For 8 crystals of space group P6_3mc, the table gives the band gaps as obtained from HSE06 calculations carried out with the unnamed plane-wave code. These calculations start from structures relaxed with PBEsol, not with the method used for the properties themselves. No calculation enters the mean atomic mass. It follows from the formula of each crystal.

| crystal | band gap (eV) | mean atomic mass (u) |
|---|---|---|
| Al2BN3 | 5.59 | 18 |
| ScAl2N3 | 4.54 | 23 |
| Al2GaN3 | 4.53 | 28 |
| Al2InN3 | 2.47 | 35 |
| ZrSiC2 | 1.27 | 36 |
| CaCdGeP2 | 0.54 | 57 |
| MnInCu4 | 0.00 | 71 |
| MnAg6O4 | 0.00 | 70 |

The mean atomic mass and the band gap run roughly against each other: a higher mean atomic mass usually comes with a smaller band gap. The 4 crystals that contain aluminium have a mean band gap of 4.28 eV, compared with 0.45 eV for the rest.